## Surface energy, ionisation energy and band gap of films with (11-20) faces that contain oxygen

The surface energy, ionisation energy and band gap shown here for 13 films with (11-20) faces that contain oxygen were not measured but calculated, with PBEsol as implemented in the unnamed plane-wave code.

<table>
<tr><th>crystal</th><th>crystal structure</th><th>film</th><th>surface energy (J/m²)</th><th>ionisation energy (eV)</th><th>band gap (eV)</th></tr>
<tr><td>La2O3(11-20)</td><td>P-3m1</td><td>9.8 Å</td><td>1.1</td><td>3.911</td><td>2.739</td></tr>
<tr><td>ScGaCu2O4(11-20)</td><td>P-3m1</td><td>7.7 Å</td><td>1.0</td><td>4.367</td><td>0.933</td></tr>
<tr><td>NaAlO2(11-20)</td><td>R-3m</td><td>4.3 Å</td><td>1.7</td><td>4.720</td><td>2.309</td></tr>
<tr><td>Sc2O3(11-20)</td><td>P-3m1</td><td>10.1 Å</td><td>1.6</td><td>4.905</td><td>3.099</td></tr>
<tr><td>CaRu2O6(11-20)</td><td>P-31m</td><td>10.4 Å</td><td>1.0</td><td>5.266</td><td>0.221</td></tr>
<tr><td>AlBiO3(11-20)</td><td>R3c</td><td>8.0 Å</td><td>1.3</td><td>5.739</td><td>2.179</td></tr>
<tr><td>ScZnAlO4(11-20)</td><td>R3m</td><td>4.8 Å</td><td>1.4</td><td>5.777</td><td>2.897</td></tr>
<tr><td>ZnCdO2(11-20)</td><td>P3m1</td><td>6.8 Å</td><td>0.8</td><td>5.855</td><td>0.912</td></tr>
<tr><td>CdSnO3(11-20)</td><td>R3c</td><td>5.5 Å</td><td>1.1</td><td>6.392</td><td>0.990</td></tr>
<tr><td>ScGaO3(11-20)</td><td>R3c</td><td>7.7 Å</td><td>1.4</td><td>6.731</td><td>2.872</td></tr>
<tr><td>LiTaO3(11-20)</td><td>R3c</td><td>7.7 Å</td><td>1.4</td><td>7.045</td><td>3.130</td></tr>
<tr><td>LiNbO3(11-20)</td><td>R3c</td><td>7.7 Å</td><td>1.2</td><td>7.197</td><td>2.914</td></tr>
<tr><td>ZrGe2O6(11-20)</td><td>P-31m</td><td>9.8 Å</td><td>1.3</td><td>7.544</td><td>3.538</td></tr>
</table>

Crystals with a higher surface energy generally also had a larger band gap. An exception to this tendency was NaAlO2(11-20): its surface energy was higher than that of ZrGe2O6(11-20) (1.7 J/m² against 1.3 J/m²), yet its band gap was smaller (2.309 eV against 3.538 eV).